Computed maximum atomic spin moment and gap between filled and empty levels for nitrogen-doped crystals

The following table holds maximum atomic spin moment and gap between filled and empty levels of 6 nitrogen-doped crystals, as computed with PBE in VASP. Before these calculations, another method, r2SCAN, relaxes the crystal structures.

```
crystal  crystal structure                     defect  max. spin moment of an atom (μB)  gap between filled and empty levels (eV)
GeO2              P4_2/mnm  N-doped, cell of 24 atoms                             0.569                                       0.8
RbCOF3              P2_1/c  N-doped, cell of 24 atoms                             0.567                                       0.8
Li3AsO4             Pmn2_1  N-doped, cell of 32 atoms                             0.547                                       0.7
Al3GaO6                 Cm  N-doped, cell of 40 atoms                             0.459                                       0.6
Zn2CdO3             P6_3mc  N-doped, cell of 36 atoms                             0.444                                       0.0
WMoO6                 P4cc  N-doped, cell of 32 atoms                             0.441                                       0.0
```

The table shows the maximum atomic spin moment mostly following the gap between filled and empty levels: larger gap between filled and empty levels, larger maximum atomic spin moment.